The table lists 11 films that contain tantalum. For each, it gives the work function and density of states near the Fermi level. The values were calculated with PBE in SIESTA. The crystal structures had been relaxed with PBEsol before these calculations.

| crystal | crystal structure | film | work function (eV) | DOS within 0.2 eV of the Fermi level (states/eV per atom) |
|---|---|---|---|---|
| HfTa(11-20) | R-3m | 9.1 Å | 2.889 | 1.3 |
| TaMoCN(11-20) | P-6m2 | 10.8 Å | 3.049 | 0.5 |
| ScTaB2(100) | Pmn2_1 | 9.4 Å | 3.231 | 0.5 |
| Ta2NbC3(100) | C2/m | 6.7 Å | 3.278 | 0.3 |
| ZrTaCu(100) | I4mm | 7.2 Å | 3.415 | 1.0 |
| HfTaC2(11-20) | R-3m | 6.4 Å | 3.462 | 0.4 |
| TaNbN2(11-20) | P-6m2 | 5.9 Å | 3.765 | 0.6 |
| Ta2WSi6(001) | C222 | 6.5 Å | 3.925 | 0.8 |
| TaNb(010) | Cmmm | 9.3 Å | 4.232 | 1.3 |
| Ta5Ge6As4(0001) | – | 11 Å, As at the surface | 4.260 | 0.3 |
| TaSiAs(100) | P4/nmm | 5.2 Å | 4.461 | 0.8 |

We looked for a link between work function and density of states near the Fermi level. The table showed none that was clear.